**Computed electron affinity and band gap for a set of sheets that contain bismuth**

This table shows the electron affinity and band gap of 9 sheets that contain bismuth. None of the values is measured: all were calculated in GPAW 26.7.0 with PBE.

| crystal | electron affinity (eV) | band gap (eV) |
|---|---|---|
| BiSb5S9 | 5.2 | 0.65 |
| BiBr3 | 4.3 | 2.97 |
| BiSb3Te2Se4 | 4.8 | 0.82 |
| Bi4Se3O3 | 5.1 | 0.68 |
| Bi2Sb2Se3S3 | 5.2 | 0.56 |
| Bi2Se2S | 5.1 | 0.91 |
| CaBiS2F | 4.2 | 0.87 |
| BaBiS2F | 4.5 | 0.92 |
| BaCaBi2S4F2 | 4.4 | 0.87 |

Of all the crystals listed, BiBr3 has the largest band gap, at 2.97 eV. The smallest band gap belongs to Bi2Sb2Se3S3, at 0.56 eV. Crystals with a larger electron affinity tend to have a smaller band gap. An exception is BaBiS2F. Its electron affinity (4.5 eV) is larger than that of CaBiS2F (4.2 eV), while its band gap (0.92 eV) is larger than that of CaBiS2F (0.87 eV). If we take the 6 crystals that contain sulfur, their mean band gap is 0.80 eV. For the remaining crystals it is 1.49 eV.